Values of density and band gap for 12 crystals of space group P-4m2 follow. They were calculated with PBE in VASP. The mean atomic mass is not calculated but follows from the formula. With PBE, calculated band gaps tend to be smaller than measured values.

```json
[
  {"crystal": "CdHgS2", "density (g/cm³)": 5.928, "mean atomic mass (u)": 94.28, "band gap (eV)": 0.22},
  {"crystal": "B2BiSb", "density (g/cm³)": 7.452, "mean atomic mass (u)": 88.09, "band gap (eV)": 0.62},
  {"crystal": "Mg3CdTe4", "density (g/cm³)": 4.139, "mean atomic mass (u)": 86.97, "band gap (eV)": 1.77},
  {"crystal": "Al3InSb4", "density (g/cm³)": 4.474, "mean atomic mass (u)": 85.35, "band gap (eV)": 0.73},
  {"crystal": "MgCd3Se4", "density (g/cm³)": 4.834, "mean atomic mass (u)": 84.68, "band gap (eV)": 0.91},
  {"crystal": "Ge7Sn", "density (g/cm³)": 5.125, "mean atomic mass (u)": 78.39, "band gap (eV)": 0.00},
  {"crystal": "ZnBe3Te4", "density (g/cm³)": 5.132, "mean atomic mass (u)": 75.35, "band gap (eV)": 1.96},
  {"crystal": "ZnCdSe4S2", "density (g/cm³)": 4.001, "mean atomic mass (u)": 69.72, "band gap (eV)": 0.00},
  {"crystal": "Ga4SbP3", "density (g/cm³)": 4.468, "mean atomic mass (u)": 61.70, "band gap (eV)": 0.50},
  {"crystal": "Be3CdSe4", "density (g/cm³)": 4.709, "mean atomic mass (u)": 56.92, "band gap (eV)": 2.21},
  {"crystal": "GaAlN2", "density (g/cm³)": 4.627, "mean atomic mass (u)": 31.18, "band gap (eV)": 2.65},
  {"crystal": "Mg2O", "density (g/cm³)": 2.186, "mean atomic mass (u)": 21.54, "band gap (eV)": 0.00}
]
```

No clear link between band gap and density appears in these data.